Calculated density of states near the Fermi level and change in volume per atom for point defects in crystals that contain tungsten

This table covers 18 point defects in crystals that contain tungsten. It gives their density of states near the Fermi level and change in volume per atom, calculated with PBE+D3(BJ). The program was VASP 6.6.1.

| crystal | crystal structure | defect | DOS within 0.4 eV of the Fermi level (states/eV per atom) | change in volume (%) |
|---|---|---|---|---|
| W2SnS6 | P3m1 | Se-doped, cell of 36 atoms | 0.1 | 0.5 |
| ReWMo2S8 | Imm2 | 12.5% N | 0.1 | -3.1 |
| NbWMo2S8 | Pmm2 | I-doped, cell of 24 atoms | 0.1 | 3.4 |
| VWO4 | P-6m2 | N-doped, cell of 24 atoms | 0.2 | 0.2 |
| ZrWS4 | P-6m2 | V-doped, cell of 24 atoms | 0.2 | -3.2 |
| TaWSe3S | P3m1 | Sb-doped, cell of 24 atoms | 0.3 | 2.6 |
| ZrW3S8 | P-6m2 | Bi-doped, cell of 36 atoms | 0.3 | 2.4 |
| TaW3SeS7 | P3m1 | 14.3% P | 0.3 | -0.6 |
| WTe2 | Pmn2_1 | 12.5% Sb | 0.3 | -1.7 |
| VWS4 | P-6m2 | Cl-doped, cell of 24 atoms | 0.3 | 0.2 |
| NbW2MoS8 | P-6m2 | Fe-doped, cell of 36 atoms | 0.3 | -0.9 |
| W4Te5Se3 | Pm | 10% Sb | 0.3 | -0.6 |
| Ta2WMoSe8 | Imm2 | 6.25% Sb | 0.4 | 0.2 |
| WMoTe2Se2 | Pm | 25% Sb | 0.4 | -1.1 |
| V2W2TeS7 | P3m1 | 4.76% P | 0.5 | -0.5 |
| NbWSe2S2 | P-6m2 | 12.5% P | 0.5 | -0.7 |
| NbWTeS3 | P3m1 | In-doped, cell of 24 atoms | 0.6 | 6.2 |
| NbWSe4 | P-6m2 | Ga-doped, cell of 24 atoms | 0.6 | 2.3 |

The largest change in volume per atom belongs to In-doped NbWTeS3, at 6.2 %. The smallest change in volume per atom belongs to V-doped ZrWS4, at -3.2 %. Sorting by density of states near the Fermi level gives no clear order in the change in volume per atom.